Shear modulus and volume per atom in crystals of 5 elements

The table below lists the shear modulus and volume per atom of 12 crystals of 5 elements, all of which I calculated with MACE-MPA-0 in MACE 0.3.16. I cannot tell from these calculations whether every one of these crystals can be made. Some are known only on paper.

```
crystal         structure  shear modulus (GPa)  volume per atom (Å³)
GaCd2AgSe2S2         Fmm2                15.40                  26.1
MgCdSi2As2P2           C2                26.63                  22.8
Cu2SiGeAs2S2          R3m                27.34                  20.1
Ca3Li3SbAsP           P-6                32.23                  21.9
YSc3In2P5N           C2/m                41.29                  19.1
MgAlIn3CdO8           R3m                54.39                  12.9
Mn3Co3SbAsP           P-6                54.97                  13.3
Ba2SrZr2SnO9         Cmmm                72.30                  14.9
LaDyRu6BC3          P-6m2                91.43                  13.1
Sr4Ti2NbSnO12      I4/mmm                92.90                  13.0
Ba4ZrHf2TiO12      P4/mmm                94.11                  14.6
Ti3Al3Co2IrRu3       Imm2               113.86                  13.7
```

The volume per atom ranges from 12.9 Å³ for MgAlIn3CdO8 to 26.1 Å³ for GaCd2AgSe2S2. A higher shear modulus mostly goes with a smaller volume per atom in this table. The tendency does not hold for Ba4ZrHf2TiO12 and MgAlIn3CdO8: with 94.11 GPa the shear modulus of Ba4ZrHf2TiO12 is higher than the 54.39 GPa of MgAlIn3CdO8, while the volume per atom of Ba4ZrHf2TiO12, 14.6 Å³, is larger than that of MgAlIn3CdO8, 12.9 Å³. Among the crystals that contain oxygen, 4 in all, the volume per atom averages 13.8 Å³. The remaining crystals average 18.8 Å³.